So far I have finished 16 crystals that contain niobium. The table shows their mean nearest-neighbour distance and longitudinal speed of sound, all calculated with r2SCAN in the unnamed code.

\begin{tabular}{lrrr}
\hline
crystal & structure & mean nearest-neighbour distance (Å) & longitudinal speed of sound (km/s) \\
\hline
NbCo6Mo & P-6m2 & 2.46 & 6.858 \\
HfTi2NbN4 & P-6m2 & 2.17 & 7.711 \\
Ti2NbCN2 & P3m1 & 2.13 & 9.396 \\
TaNbMo & P3m1 & 2.77 & 4.911 \\
Nb3Te4 & P6\_3/m & 2.81 & 3.988 \\
TaNb2N3 & R32 & 2.22 & 7.948 \\
LaYNb2O8 & C2 & 1.96 & 5.959 \\
Li2NbVO6 & R-3 & 1.91 & 8.421 \\
Cs2TaNbO6 & P4/mmm & 2.23 & 6.874 \\
NbRu4Mo & C2/m & 2.59 & 5.886 \\
TaNbC & P-3m1 & 2.19 & 6.153 \\
NbW4 & R-3m & 2.75 & 5.271 \\
Ti2NbPt & Heusler & 2.74 & 5.176 \\
TiNbAl2 & P4/mmm & 2.82 & 6.907 \\
NbRuSi & half-Heusler & 2.55 & 6.106 \\
NbW3 & P4/mmm & 2.77 & 5.238 \\
\hline
\end{tabular}

As far as I can see, the mean nearest-neighbour distance tends to run against the longitudinal speed of sound: where the longitudinal speed of sound is higher, the mean nearest-neighbour distance is usually smaller. The trend fails for TiNbAl2 and NbRu4Mo. TiNbAl2 leads in longitudinal speed of sound, 6.907 km/s to 5.886 km/s, and yet its mean nearest-neighbour distance of 2.82 Å is larger than the 2.59 Å of NbRu4Mo. I compared LaYNb2O8 and NbRu4Mo, whose longitudinal speed of sound is almost the same at 5.959 km/s and 5.886 km/s. Their mean nearest-neighbour distance, however, is clearly different, 1.96 Å for the first and 2.59 Å for the second. Calculations of this kind do not show whether all of these crystals can be made, and some of them exist only on paper.